The lattice parameter a and maximum zone-centre phonon frequency without LO shift of crystals of the CdI2 type

Listed are 11 crystals of the CdI2 type with their lattice parameter a and maximum zone-centre phonon frequency without LO shift, each calculated with rev-vdW-DF2 in VASP 6.6.1.

| crystal | a (Å) | max. phonon at Γ, no LO shift (cm⁻¹) |
|---|---|---|
| SiO2 | 2.70 | 821.8 |
| GeO2 | 2.92 | 589.9 |
| CoN2 | 2.75 | 529.9 |
| SnO2 | 3.22 | 484.0 |
| VSe2 | 3.33 | 339.9 |
| HfS2 | 3.61 | 328.4 |
| MgI2 | 4.16 | 258.7 |
| CoCl2 | 3.48 | 255.3 |
| SnSe2 | 3.87 | 234.4 |
| BaSn2 | 4.73 | 150.3 |
| PbI2 | 4.57 | 110.3 |

Crystals with a larger lattice parameter a tend to have a lower maximum zone-centre phonon frequency without LO shift. The tendency does not hold for GeO2 and CoN2: the lattice parameter a of GeO2 is larger (2.92 Å against 2.75 Å), but its maximum zone-centre phonon frequency without LO shift, 589.9 cm⁻¹, is higher than that of CoN2, 529.9 cm⁻¹. No crystal in the table exceeds the lattice parameter a of BaSn2 (4.73 Å), and none falls below that of SiO2 (2.70 Å).